For this report, 10 crystals of three elements were studied. Their net spin moments per atom outside the frozen 4f shells, as calculated with PBE in VASP, are shown in the table. It should be said that the mean atomic mass is taken from the formula and not from the calculations.

| crystal | mean atomic mass (u) | net moment per atom, without frozen 4f (μB) |
|---|---|---|
| Tm5Cr21B4 (P6/mmm) | 66.0 | 0.00 |
| Pr2NiC4 (Ibam) | 55.5 | 0.00 |
| ErCr4Al8 (I4/mmm) | 45.5 | 0.00 |
| Tm5In4Ni2 (Pbam) | 129.2 | 0.00 |
| Sm3NiSi2 (Pnma) | 94.3 | 0.00 |
| Tm2Ga3Co (P6_3/mmc) | 101.0 | 0.05 |
| SmMn2C2 (Fddd) | 56.9 | 0.11 |
| Dy2Co12P7 (P-6) | 59.5 | 0.24 |
| PrErCo6 (R3m) | 82.7 | 0.86 |
| SmFe6Ge6 (Cmcm) | 70.9 | 0.89 |

Knowing the net spin moment per atom outside the frozen 4f shells of a crystal here does not say much about its mean atomic mass. If the table is split, the 3 crystals that contain nickel give a mean net spin moment per atom outside the frozen 4f shells of 0.00 μB, and the remaining crystals give 0.31 μB.